## Calculated in-plane Young's modulus and mean nearest-neighbour distance for single layers

The table lists in-plane Young's modulus and mean nearest-neighbour distance for 14 single layers. All values were calculated with r2SCAN in VASP.

```
crystal  in-plane Young's modulus (N/m)  mean nearest-neighbour distance (Å)
Tl2O                               30.2                                 2.54
CdSnSe2                            29.3                                 2.63
NbAsSe4                            45.4                                 2.50
NbSe2                              84.4                                 2.61
InCl3                              20.5                                 2.54
TiS2                               84.7                                 2.42
NbTe2                              63.5                                 2.81
Ga3P2N                             79.9                                 1.98
WS2                               148.2                                 2.41
NbS2                               93.9                                 2.48
Cs2O                               13.9                                 2.86
Tl2Se                              11.7                                 3.02
TaWSeS3                           123.9                                 2.45
ScCl3                              23.0                                 2.50
```

In-plane Young's modulus and mean nearest-neighbour distance tend to move in opposite directions. Where the in-plane Young's modulus is higher, the mean nearest-neighbour distance is usually smaller. Compare NbTe2 with ScCl3. NbTe2 has the higher in-plane Young's modulus: 63.5 N/m against 23.0 N/m. Its mean nearest-neighbour distance is larger, though: 2.81 Å against 2.50 Å. Group the crystals. 4 of them contain sulfur, with a mean in-plane Young's modulus of 112.7 N/m. The others give a mean of 40.2 N/m. WS2 has the highest in-plane Young's modulus, at 148.2 N/m. Tl2Se has the lowest, at 11.7 N/m.